**Computed electron affinity and minimum direct gap of films with (110) faces**

The following electron affinity and minimum direct gap of 9 films with (110) faces were calculated with VASP 6.6.1 at the HSE06 level. The geometries were relaxed with PBEsol prior to these calculations.

| crystal | crystal structure | film | electron affinity (eV) | minimum direct gap (eV) |
|---|---|---|---|---|
| KF(110) | – | 11 Å, K at the surface | 0.89 | 6.22 |
| CsCl(110) | rock salt | 7.3 Å | 1.17 | 5.10 |
| ZrNF(110) | half-Heusler | 5.5 Å | 1.84 | 3.80 |
| YScN2(110) | P4/mmm | 4.7 Å | 1.93 | 1.41 |
| ZnS(110) | zinc blende | 5.7 Å | 3.28 | 3.68 |
| HfTiO4(110) | I4_1md | 4.7 Å | 3.42 | 5.53 |
| BN(110) | zinc blende | 5.1 Å | 3.43 | 4.78 |
| PbTe(110) | rock salt | 11.5 Å | 4.18 | 0.67 |
| AlCuTe2(110) | I-42d | 6.4 Å | 4.91 | 0.91 |

Among these crystals, the largest minimum direct gap belongs to KF(110) and the smallest minimum direct gap to PbTe(110). As a rule, though not strictly, the electron affinity falls as the minimum direct gap rises in this table. Compare HfTiO4(110) with ZrNF(110): the minimum direct gap is 5.53 eV against 3.80 eV, while the electron affinity is 3.42 eV against 1.84 eV, so the electron affinity of HfTiO4(110) is larger despite its larger minimum direct gap. BN(110) and YScN2(110) likewise break the trend. The minimum direct gap of BN(110) is larger, at 4.78 eV compared with 1.41 eV, whereas its electron affinity is larger: 3.43 eV against 1.93 eV for YScN2(110).